**The band gap and lattice parameter b of crystals of space group P-1 that contain selenium from calculation**

Calculations with VASP 6.6.1 at the PBEsol level supply the band gap and lattice parameter b of the 6 crystals of space group P-1 that contain selenium assembled in the table.

| crystal | band gap (eV) | b (Å) |
|---|---|---|
| Pt2Te3Se | 0.0 | 6.47 |
| SiGeSn2Se8 | 0.0 | 6.48 |
| Rh2SbSe8 | 0.0 | 6.15 |
| Na2SnSe3 | 1.1 | 6.93 |
| Na2ZrSe3 | 1.2 | 6.86 |
| K2SnSe3 | 1.6 | 7.56 |

The data suggest that the band gap is generally larger in crystals whose lattice parameter b is larger. One departure from the trend concerns Na2SnSe3 and Na2ZrSe3. Although the lattice parameter b of Na2SnSe3 is larger, at 6.93 Å compared with 6.86 Å, its band gap is smaller, 1.1 eV against 1.2 eV. As is usual for PBEsol, the calculated band gaps are likely to be smaller than measured values.